## Computed band gap, bulk modulus, Young's modulus and mean nearest-neighbour distance of crystals of three elements

The table below lists the band gap, bulk modulus, Young's modulus and mean nearest-neighbour distance of 6 crystals of three elements, all calculated with PBE+D3 in CP2K.

```
crystal          band gap (eV)  bulk modulus (GPa)  Young's modulus (GPa)  mean nearest-neighbour distance (Å)
ZnGeN2 (R3m)              0.00                 145                  184.8                                1.891
GePb3C2 (Imm2)            0.00                  58                   79.9                                2.397
In2SeS (P-3m1)            0.43                  31                   39.3                                2.610
AlBAs2 (P-4m2)            0.68                  89                  153.7                                2.228
Mg3CdO4 (Pm-3m)           0.95                 137                  213.0                                2.221
SiGeO4 (Pmmm)             2.44                 233                  378.5                                1.830
```

A higher Young's modulus usually goes with a larger band gap in this table. ZnGeN2 and In2SeS run counter to this tendency. ZnGeN2 has the higher Young's modulus of the two, 184.8 GPa against 39.3 GPa, but a smaller band gap, 0.00 eV against 0.43 eV.